# Density and formation energy for a set of crystals of two elements

Calculations with PET-OMat-S in UPET 0.3.1 were carried out for 14 crystals of two elements, and the resulting density and formation energy are tabulated below.

```
crystal	structure	density (g/cm³)	formation energy (eV/atom)
Ge3N2	R3m	5.76	0.3848
In7Mo	Im-3m	7.72	0.3105
Ru2W	I4/mmm	14.10	0.2789
Co3Au5	P4mm	15.62	0.1260
CoPd	R-3m	10.27	0.0970
Ga3Ag2	P-3m1	7.27	0.0418
Ge3Sn	Cm	5.18	0.0340
Mg5Zn	P2/m	2.44	-0.0126
GaMo3	Pm-3n	9.74	-0.1399
W2N	R-3m	17.28	-0.1704
Pt2Ge	P6_3/mmc	16.00	-0.2464
In2Pd3	R-3m	10.19	-0.3731
Pt2Si	P-62m	15.57	-0.6250
Si3N4	I-43d	3.41	-1.0660
```

At one end of the range lies W2N, whose density of 17.28 g/cm³ is the highest in the table. At the other end lies Mg5Zn, with 2.44 g/cm³. If the crystals are sorted by density, the values of formation energy show no recognisable trend.